### Films with (110) faces: computed minimum direct gap, electron affinity and ionisation energy

Calculations with HSE06, carried out in VASP 6.6.1, give the minimum direct gap, electron affinity and ionisation energy of the 13 films with (110) faces listed below. Structural relaxation had already been done with PBEsol, and the calculations use those structures.

| crystal | crystal structure | film | minimum direct gap (eV) | electron affinity (eV) | ionisation energy (eV) |
|---|---|---|---|---|---|
| GaCuTe2(110) | I-42d | 6.4 Å | 1.2 | 4.56 | 5.45 |
| InN(110) | zinc blende | 8.8 Å | 1.2 | 4.66 | 5.85 |
| ZnSe(110) | – | 8 Å, Se at the surface | 3.0 | 3.31 | 6.33 |
| AlP(110) | zinc blende | 9.7 Å | 2.0 | 4.56 | 6.22 |
| AgCl(110) | rock salt | 21.2 Å | 2.5 | 4.02 | 6.43 |
| HfPtGe(110) | half-Heusler | 10.8 Å | 0.5 | 4.13 | 4.45 |
| YVO4(110) | I4_1/amd | 5.0 Å | 4.7 | 3.93 | 8.63 |
| PbCl2(110) | fluorite | 9.8 Å | 4.8 | 2.94 | 7.44 |
| Th5Si5S4O16(110) | – | 13 Å, S at the surface | 3.3 | 3.23 | 6.51 |
| HfSiO4(110) | I4_1/amd | 9.3 Å | 6.1 | 2.98 | 9.08 |
| CdS(110) | zinc blende | 8.2 Å | 2.7 | 3.87 | 6.61 |
| CsF(110) | rock salt | 8.5 Å | 5.7 | 0.83 | 6.54 |
| BP(110) | zinc blende | 19.2 Å | 2.3 | 4.81 | 5.93 |

On the whole, a larger minimum direct gap goes with a smaller electron affinity in this table. Against this trend, BP(110) has a larger minimum direct gap than HfPtGe(110) (2.3 eV and 0.5 eV), but an electron affinity that is larger, 4.81 eV as opposed to 4.13 eV. Likewise, YVO4(110) has a larger minimum direct gap than ZnSe(110) (4.7 eV versus 3.0 eV), while its electron affinity is larger, with 3.93 eV for YVO4(110) against 3.31 eV for ZnSe(110).